Calculated with r2SCAN in the unnamed code, the electron affinity, surface energy, mean nearest-neighbour distance and band gap of 10 films that contain oxygen are collected in the table below.

```
crystal          crystal structure    film  electron affinity (eV)  surface energy (J/m²)  mean nearest-neighbour distance (Å)  band gap (eV)
WO3(11-20)                  P6/mmm  12.4 Å                    6.28                    1.3                                1.895            1.0
TiO2(110)                   rutile  16.2 Å                    5.58                    0.8                                1.891            2.0
Ag2SeO4(001)                  Fddd   6.3 Å                    5.29                    0.4                                1.866            1.6
MgZn3O4(11-20)                 R3m   4.8 Å                    3.58                    1.3                                1.884            2.2
LaZnPO(100)                 P4/nmm  12.0 Å                    2.53                    1.0                                2.352            1.4
RbBrO3(11-20)                  R3m   9.2 Å                    2.22                    0.2                                1.923            4.7
SrSO3(010)                  P2_1/m  13.1 Å                    1.53                    0.7                                1.736            4.5
KSrCO3F(11-20)               P-6m2  10.5 Å                    1.41                    0.5                                1.822            4.3
KCaCO3F(11-20)               P-6m2  12.9 Å                    1.33                    0.5                                1.764            4.7
RbSrCO3F(11-20)              P-6m2  10.5 Å                    1.23                    0.5                                1.844            4.3
```

On average, the band gap is 4.4 eV for the 3 crystals that contain carbon and 2.5 eV for the rest. In general, a larger band gap goes with a smaller electron affinity in this table. Compare RbBrO3(11-20) and RbSrCO3F(11-20). Although the band gap of RbBrO3(11-20) is larger (4.7 eV against 4.3 eV), its electron affinity (2.22 eV) is larger than the 1.23 eV of RbSrCO3F(11-20).